### Results for antimony-doped crystals: change in volume per atom and substitution energy

The table that follows gives calculated values of change in volume per atom and substitution energy for 13 antimony-doped crystals. All calculations were run in VASP with PBE.

```json
[
  {"crystal": "Mg2ZnCdS4", "crystal structure": "I-42m", "defect": "Sb-doped, +1.2% biaxial strain in the (001) plane, cell of 32 atoms", "change in volume (%)": 3.08, "substitution energy (eV)": 3.39},
  {"crystal": "Zn6SeS5", "crystal structure": "P3m1", "defect": "Sb-doped, cell of 48 atoms", "change in volume (%)": 1.89, "substitution energy (eV)": 2.92},
  {"crystal": "Ga2CoO4", "crystal structure": "spinel", "defect": "Sb-doped, cell of 28 atoms", "change in volume (%)": 4.84, "substitution energy (eV)": 1.66},
  {"crystal": "TiSnO4", "crystal structure": "I-4m2", "defect": "Sb-doped, cell of 30 atoms", "change in volume (%)": 0.05, "substitution energy (eV)": 1.49},
  {"crystal": "Cu2ZnSnS4", "crystal structure": "I-4", "defect": "Sb-doped, cell of 32 atoms", "change in volume (%)": 0.75, "substitution energy (eV)": 1.14},
  {"crystal": "SiGe3", "crystal structure": "R3m", "defect": "Sb-doped, cell of 28 atoms", "change in volume (%)": 2.81, "substitution energy (eV)": 0.78},
  {"crystal": "HgTe", "crystal structure": "P3_121", "defect": "Sb-doped, cell of 24 atoms", "change in volume (%)": -1.98, "substitution energy (eV)": 0.70},
  {"crystal": "Si3Sn", "crystal structure": "P3m1", "defect": "Sb-doped, cell of 36 atoms", "change in volume (%)": -0.01, "substitution energy (eV)": 0.45},
  {"crystal": "InPbTe2", "crystal structure": "R-3m", "defect": "Sb-doped, cell of 28 atoms", "change in volume (%)": 0.87, "substitution energy (eV)": 0.44},
  {"crystal": "PdSe", "crystal structure": "P4_2/m", "defect": "Sb-doped, cell of 32 atoms", "change in volume (%)": 2.54, "substitution energy (eV)": 0.32},
  {"crystal": "CuAuSnBi", "crystal structure": "P3m1", "defect": "Sb-doped, cell of 36 atoms", "change in volume (%)": 0.04, "substitution energy (eV)": 0.14},
  {"crystal": "KBi2", "crystal structure": "cubic Laves", "defect": "Sb-doped, cell of 24 atoms", "change in volume (%)": -0.67, "substitution energy (eV)": 0.05},
  {"crystal": "Si6SnC", "crystal structure": "R3m", "defect": "Sb-doped, cell of 32 atoms", "change in volume (%)": 5.15, "substitution energy (eV)": -1.66}
]
```

At the upper end of the substitution energy values stands Sb-doped Mg2ZnCdS4 with 3.39 eV. The lower end is held by Sb-doped Si6SnC, with -1.66 eV. The substitution energy gives little indication of the change in volume per atom here.